### Table of density and elastic constant C13 for crystals that contain carbon

For each of 9 crystals that contain carbon, the table gives density and elastic constant C13. Values are results of PET-MAD-S 1.6 calculations carried out with UPET 0.3.1.

```
crystal      structure  density (g/cm³)  C13 (GPa)
TaNbCN           P-6m2            11.09     123.97
HfNbC              R3m            10.37      90.64
YTaC2             R-3m             9.18     107.34
NbVCN             P3m1             7.15      80.87
ZrV3C4            R-3m             6.09     143.84
Si3Ge3Sn2C2        R3m             4.90      53.93
ScTiCN             R3m             4.55      99.38
Zr2Si3C5           R3m             4.26      95.12
Ti2Si3C5           R3m             3.49      97.07
```

No clear relation between the elastic constant C13 and the density is apparent in this table.

Calculations of this type do not show that all of these crystals can be made. Some have not been made and exist only on paper.